### Computed minimum direct gaps for crystals of space group R3m that contain sulfur

We calculated the minimum direct gaps of 9 crystals of space group R3m that contain sulfur. The method was LAK, and the runs were done in VASP 6.6.1. Before these calculations, the crystal structures had been relaxed. The method for that was PBEsol. The mean atomic mass is the exception among the columns. It follows from the formula alone.

<table>
<tr><th>crystal</th><th>mean atomic mass (u)</th><th>minimum direct gap (eV)</th></tr>
<tr><td>Zn3Pb2SeS4</td><td>81.8</td><td>1.32</td></tr>
<tr><td>MgZn4Se2S3</td><td>54.0</td><td>2.75</td></tr>
<tr><td>Zn3Cd2SeS4</td><td>62.8</td><td>2.20</td></tr>
<tr><td>Pb5Te2Se2S</td><td>148.1</td><td>1.02</td></tr>
<tr><td>Pb2TeS</td><td>143.5</td><td>1.44</td></tr>
<tr><td>Mg2Cd2HgS5</td><td>63.4</td><td>1.63</td></tr>
<tr><td>Ge5Te2Se2S</td><td>80.8</td><td>0.33</td></tr>
<tr><td>CdHg4S5</td><td>107.5</td><td>0.35</td></tr>
<tr><td>Zn2SeS</td><td>60.4</td><td>2.56</td></tr>
</table>

The mean atomic mass and the minimum direct gap tend to go opposite ways. A higher mean atomic mass usually comes with a smaller minimum direct gap. There can be exceptions. Pb2TeS and Ge5Te2Se2S break the pattern. The mean atomic mass of Pb2TeS is higher: 143.5 u against 80.8 u. But its minimum direct gap is larger: 1.44 eV against 0.33 eV. Take Zn3Pb2SeS4 and Ge5Te2Se2S. The mean atomic mass barely differs, 81.8 u versus 80.8 u. The minimum direct gap does differ, 1.32 eV versus 0.33 eV.